Calculated Fermi velocity and density of states near the Fermi level of crystals that contain titanium

For 8 crystals that contain titanium, the table gives the Fermi velocity and density of states near the Fermi level as calculated with PBE in GPAW.

| crystal | mean Fermi velocity (×10⁵ m/s) | DOS within 0.2 eV of the Fermi level (states/eV per atom) |
|---|---|---|
| TiTa (WC type) | 3.050 | 1.53 |
| TiMoH (Cm) | 3.411 | 0.75 |
| Ti2CN (Pmm2) | 2.268 | 0.76 |
| TiNbSiGe (Cm) | 4.878 | 0.46 |
| TiNbSi (P3m1) | 3.647 | 0.75 |
| TiSb (zinc blende) | 1.957 | 1.54 |
| HfTi3 (Pmmm) | 2.700 | 1.68 |
| Ti2AlAs (Imm2) | 2.363 | 0.89 |

Of all crystals listed, HfTi3 shows the highest density of states near the Fermi level, at 1.68 states/eV per atom, while TiNbSiGe shows the lowest, at 0.46 states/eV per atom. The Fermi velocity mostly decreases as the density of states near the Fermi level increases: a higher density of states near the Fermi level usually comes with a lower Fermi velocity. Compared with Ti2CN, TiTa has a higher density of states near the Fermi level (1.53 states/eV per atom against 0.76 states/eV per atom) but a higher Fermi velocity (3.050 ×10⁵ m/s against 2.268 ×10⁵ m/s), contrary to the trend.